# Work function, maximum atomic spin moment and density of states near the Fermi level of films that contain manganese

For 9 films that contain manganese, the work function, maximum atomic spin moment and density of states near the Fermi level were calculated with PBEsol, using SIESTA. The results are given in the following table. Before these calculations, the structures were relaxed with PBE, which is not the method used here.

```
crystal,crystal structure,film,work function (eV),max. spin moment of an atom (μB),DOS within 0.2 eV of the Fermi level (states/eV per atom)
MnCu5(001),P2/m,6.3 Å,4.7,3.61,0.46
MnGa(101),P4/mmm,10.9 Å,4.5,3.12,0.65
MnFeCoNi(110),P4mm,8.2 Å,4.5,3.80,0.70
MnPtSb(110),half-Heusler,11.0 Å,4.4,4.28,0.42
LaMn2Ge2(101),I4/mmm,11.4 Å,4.4,3.21,0.81
MnInNi2(110),Heusler,4.3 Å,4.3,3.95,0.67
MnCoS2(11-20),R-3m,5.3 Å,4.3,3.94,0.72
MnNiSb(110),half-Heusler,8.3 Å,4.2,4.10,0.34
MnO(001),–,"11 Å, Mn at the surface",3.0,4.57,0.33
```

The data indicate that a lower density of states near the Fermi level is usually found alongside a larger maximum atomic spin moment. MnCoS2(11-20) and MnGa(101) do not follow the tendency. The maximum atomic spin moment is 3.94 μB for MnCoS2(11-20) and 3.12 μB for MnGa(101), so larger for MnCoS2(11-20), while the density of states near the Fermi level of MnCoS2(11-20) (0.72 states/eV per atom) is higher than that of MnGa(101) (0.65 states/eV per atom). The highest density of states near the Fermi level in the table is that of LaMn2Ge2(101), at 0.81 states/eV per atom, and the lowest is that of MnO(001), at 0.33 states/eV per atom.